### Crystals that contain germanium: calculated Poisson's ratio, shear modulus, Debye temperature and longitudinal speed of sound

Below are calculated values of the Poisson's ratio, shear modulus, Debye temperature and longitudinal speed of sound for 16 crystals that contain germanium, obtained with PBEsol in the unnamed plane-wave code.

```
crystal             Poisson's ratio  shear modulus (GPa)  elastic Debye temperature (K)  longitudinal speed of sound (km/s)
Fe2SiGe3 (I4mm)              0.2443                   93                         494.99                               6.149
Sc7Ga5Ge6O30 (P1)            0.3259                   60                         530.46                               7.159
Mg2GeSnAs2P2 (C2)            0.3105                   25                         295.70                               4.929
SiGe7 (P-43m)                0.2115                   51                         373.03                               5.284
BaSrRh4Ge4 (C2/m)            0.2310                   55                         322.28                               4.439
ZnCu2GeS4 (I-42m)            0.3157                   36                         359.30                               5.463
Ca2Ge3O8 (C2/m)              0.3092                   62                         533.65                               6.913
GeO (rock salt)              0.3765                   34                         349.72                               5.495
Si4Ge (C2/m)                 0.2257                   60                         537.18                               7.497
Si3Ge11 (R3m)                0.2110                   53                         390.63                               5.507
Sr2SiGeN4 (I-4)              0.2783                   66                         500.79                               6.497
Mg2SiGeO6 (R3)               0.2534                  110                         788.58                               8.728
Cu2HgGeTe4 (I-42m)           0.3263                   21                         194.68                               3.488
MgGeN2 (R-3m)                0.1925                  153                         819.87                               8.557
Ga4GeSb2Te (I-42m)           0.2528                   30                         257.99                               4.090
Ti2GeSnO8 (Immm)             0.2892                  105                         665.75                               8.082
```

The Debye temperature tends to follow the shear modulus, being higher for most crystals whose shear modulus is higher. Fe2SiGe3 and Si4Ge go against this tendency: with a shear modulus of 93 GPa, Fe2SiGe3 exceeds Si4Ge (60 GPa) in this respect, yet its Debye temperature, 494.99 K, is lower than that of Si4Ge, 537.18 K. MgGeN2 stands out with the highest shear modulus, 153 GPa, whereas the lowest value, 21 GPa, is found for Cu2HgGeTe4. The mean shear modulus is 96 GPa among the 3 crystals that contain magnesium and 56 GPa among those that do not.

Whether every one of these crystals can actually be made is not something these calculations show, and some are known only on paper.